### Computed electron affinity, ionisation energy and minimum direct gap of films with (001) faces

For 8 films with (001) faces, the electron affinity, ionisation energy and minimum direct gap were calculated with r2SCAN in VASP and collected in the table below.

```
crystal      crystal structure              film  electron affinity (eV)  ionisation energy (eV)  minimum direct gap (eV)
NaH(001)             rock salt            12.0 Å                   0.564                   4.413                      4.6
YbS(001)             rock salt            14.1 Å                   2.478                   5.079                      2.6
Si3Ge2(001)               C2/m  10.7 Å, H-capped                   3.527                   5.008                      1.5
Li4PH(001)              I4_1/a             9.0 Å                   1.660                   3.492                      2.0
TiO2(001)                 Pnma            13.6 Å                   3.874                   6.894                      3.1
AgCl(001)            rock salt            11.1 Å                   4.146                   5.768                      2.7
SiO2(001)             P4_12_12             7.1 Å                   4.118                   8.361                      4.3
Si(001)                diamond   6.8 Å, H-capped                   3.546                   5.472                      1.9
```

A higher ionisation energy tended to go with a larger electron affinity in this table. An example that did not follow was NaH(001) against Li4PH(001). The ionisation energy was 4.413 eV for NaH(001) and 3.492 eV for Li4PH(001), yet the electron affinity of NaH(001) (0.564 eV) was smaller than that of Li4PH(001) (1.660 eV). At the two ends of the range of ionisation energy stood SiO2(001) with 8.361 eV and Li4PH(001) with 3.492 eV.